Using MACE-MPA-0 in MACE, we calculated the maximum zone-centre phonon frequency without LO shift, elastic constant C33 and Young's modulus of 14 crystals of space group R3, and the results are collected in the table below. Unlike the other columns, the mean atomic mass was not calculated but simply read off the chemical formula.

```
crystal	max. phonon at Γ, no LO shift (cm⁻¹)	mean atomic mass (u)	C33 (GPa)	Young's modulus (GPa)
Ir4Si3Ge	320.4	116	404	253.86
Co3WSi3Ge	379.8	65	363	233.93
BaAl2SnO6	677.5	41	275	169.89
Ti2GaCuO6	646.9	32	249	163.02
AlCuSn2O6	612.3	42	229	171.89
MgSc2HfO6	649.8	39	227	200.77
Ni4SiGe3	319.9	60	217	99.23
Ni4Si3Sn	344.4	55	188	71.67
MnCdSn2O6	578.2	50	176	127.96
Al3GaS6	360.9	34	163	103.78
ScFeBi2O6	601.1	61	155	112.71
Ga5InAs4P2	317.6	69	137	82.80
MgZn5Se6	267.3	69	96	59.89
TiBe2GeO6	710.5	23	46	93.93
```

- A higher elastic constant C33 tends to go with a higher Young's modulus in this table.
- The comparison of Ni4Si3Sn with ScFeBi2O6 goes against the trend. With 188 GPa to 155 GPa, Ni4Si3Sn has the higher elastic constant C33, but with 71.67 GPa to 112.71 GPa, its Young's modulus is the lower of the two.
- A mean elastic constant C33 of 293 GPa for the 4 crystals that contain silicon compares with 175 GPa for all the others.